The following table gives calculated outward shift of the neighbours, defect formation energy and maximum shift of a host atom for 13 point defects in crystals that contain silicon. The calculations used MACE-MPA-0 and were carried out in MACE.

```
crystal    crystal structure                                                                defect  mean outward shift of neighbours (Å)  defect formation energy (eV)  max. shift of a host atom (Å)
VSiC2                 P6_3mc             Si-on-C antisite (next to 3 Si and 1 V), cell of 32 atoms                                 0.285                         2.117                            0.6
ZrHfSi2O8              I-4m2                     Zr-on-Si antisite (site 2 of 2), cell of 36 atoms                                 0.224                         1.868                            0.5
Pd5PtSi3                Amm2                     Si-on-Pd antisite (site 2 of 3), cell of 36 atoms                                 0.155                         2.256                            0.4
Si9Ge3N16                 P1                            Si vacancy (site 7 of 9), cell of 27 atoms                                 0.094                        11.563                            0.3
CoMoSi          half-Heusler                                          Si vacancy, cell of 23 atoms                                 0.029                         3.185                            0.0
Rh3Si2                 P-3m1                    Si-on-Rh antisite (11-fold site), cell of 30 atoms                                -0.004                         1.070                            0.1
WSi2                    Immm  W vacancy, −0.5% biaxial strain in the (100) plane, cell of 26 atoms                                -0.017                         1.833                            0.0
W3MoSi8                 P2/m                             W vacancy (site 1 of 2), cell of 23 atoms                                -0.039                         3.010                            0.1
Si3Ge3N8                Imm2                             N vacancy (site 3 of 4), cell of 27 atoms                                -0.040                         3.989                            0.7
WMoSi2Ge2               Amm2       Ge vacancy (next to 2 Ge, 2 Mo, 3 Si and 3 W), cell of 35 atoms                                -0.046                         0.989                            0.2
Si3Ge4Sn                 R3m                            Ge vacancy (site 2 of 4), cell of 31 atoms                                -0.200                         2.582                            0.4
SiGe                      Cm                            Ge vacancy (site 4 of 4), cell of 31 atoms                                -0.260                         2.521                            0.4
Si4Ge5Sn                Imm2                            Si vacancy (site 2 of 2), cell of 29 atoms                                -0.294                         1.856                            0.7
```

The defect formation energy spans a range from 0.989 eV for the Ge vacancy in WMoSi2Ge2 up to 11.563 eV for the Si vacancy in Si9Ge3N16. There is no clear connection here between maximum shift of a host atom and defect formation energy.

All defects here are neutral. Their energies refer to atoms exchanged with the pure elements.